The table below gives the calculated formation energy and maximum atomic spin moment of 10 crystals of space group R-3, obtained with PBE+U in VASP 6.6.1. Note on the columns: the mean atomic mass is taken from the formula, not calculated.

| crystal | mean atomic mass (u) | formation energy (eV/atom) | max. spin moment of an atom (μB) |
|---|---|---|---|
| KVBiO4 | 51.9 | -1.972 | 1.0 |
| V4Cu3AuO12 | 39.2 | -1.677 | 1.1 |
| TiNiO3 | 30.9 | -2.610 | 1.8 |
| BaCr2Co2O8 | 37.5 | -1.939 | 2.0 |
| Cd3CoC4O12 | 31.8 | -1.740 | 2.8 |
| RbCrSbO4 | 46.2 | -1.977 | 2.9 |
| SrFe2P2O8 | 29.9 | -2.499 | 3.8 |
| NaTi2Mn6O13 | 29.8 | -2.388 | 4.1 |
| AlFeO3 | 26.2 | -2.541 | 4.3 |
| Eu6Ir2N6O | 93.1 | -1.001 | 6.7 |

Of these crystals, Eu6Ir2N6O has the highest formation energy, at -1.001 eV/atom, whilst TiNiO3 has the lowest formation energy, at -2.610 eV/atom. In most cases a crystal with a higher mean atomic mass also has a higher formation energy. Not every pair fits. RbCrSbO4 has a mean atomic mass of 46.2 u and Cd3CoC4O12 one of 31.8 u, yet the formation energy of RbCrSbO4 (-1.977 eV/atom) is lower than that of Cd3CoC4O12 (-1.740 eV/atom).